### Maximum zone-centre phonon frequency without LO shift and volume per atom in crystals that contain lead, calculated values

The table holds 9 crystals that contain lead. It lists their maximum zone-centre phonon frequency without LO shift and volume per atom. UPET was used to compute these with PET-OMat-S. The mean atomic mass is not a calculated result. It follows from the formula.

| crystal | structure | max. phonon at Γ, no LO shift (cm⁻¹) | volume per atom (Å³) | mean atomic mass (u) |
|---|---|---|---|---|
| WGe3Pb3O12 | R3 | 827.88 | 18.12 | 64.0 |
| CuHgPb2O4 | P4/mmm | 590.02 | 17.21 | 92.8 |
| Si6SnPb | R3m | 435.94 | 24.27 | 61.8 |
| SnPbSbN | P3m1 | 430.81 | 24.40 | 115.4 |
| Mg5PbS6 | P3m1 | 380.33 | 24.86 | 43.4 |
| Ge2Pb3S5 | R-3m | 253.25 | 24.13 | 92.7 |
| Hg2Pb3Se2S3 | R3m | 204.82 | 25.96 | 127.7 |
| Pb4Te2SeS | P2/m | 143.96 | 31.88 | 149.4 |
| CdPb4Te4Se | R3m | 132.15 | 32.92 | 153.1 |

- The maximum zone-centre phonon frequency without LO shift ranges from 132.15 cm⁻¹ to 827.88 cm⁻¹. The low end is CdPb4Te4Se. The high end is WGe3Pb3O12.
- The maximum zone-centre phonon frequency without LO shift mostly falls as the volume per atom grows. A few crystals may break this pattern.
- Compare SnPbSbN with Ge2Pb3S5. The volume per atom is larger for SnPbSbN, at 24.40 Å³ against 24.13 Å³. The maximum zone-centre phonon frequency without LO shift of SnPbSbN, 430.81 cm⁻¹, is nevertheless higher than that of Ge2Pb3S5, 253.25 cm⁻¹.
- 3 crystals contain selenium. Their mean maximum zone-centre phonon frequency without LO shift is 160.31 cm⁻¹. The mean for the others is 486.37 cm⁻¹.